The lattice parameter c, Poisson's ratio and lattice parameter b of 6 crystals of space group P1 were calculated with PBEsol in GPAW 26.7.0 and are listed below.

| crystal | c (Å) | Poisson's ratio | b (Å) |
|---|---|---|---|
| ZrTiSi2N4O2 | 5.633 | 0.309 | 5.490 |
| Ti2SiGeN4O2 | 5.688 | 0.302 | 5.668 |
| Be2SiGeAsP3 | 6.357 | 0.213 | 5.197 |
| Be2SiGeAs2P2 | 6.422 | 0.214 | 5.250 |
| Be2SiGeAs3P | 6.496 | 0.216 | 5.308 |
| Be2SiSnSb2As2 | 6.938 | 0.237 | 5.685 |

The highest Poisson's ratio belongs to ZrTiSi2N4O2, at 0.309. The lowest belongs to Be2SiGeAsP3, at 0.213. Poisson's ratio and lattice parameter b mostly rise together: a higher Poisson's ratio usually means a larger lattice parameter b.

Counterexample: ZrTiSi2N4O2 and Be2SiSnSb2As2. Poisson's ratio: 0.309 and 0.237. Lattice parameter b: 5.490 Å and 5.685 Å. So ZrTiSi2N4O2 has the higher Poisson's ratio and yet the smaller lattice parameter b. For the 3 crystals that contain phosphorus, the Poisson's ratio averages 0.214. For the remaining crystals it averages 0.283.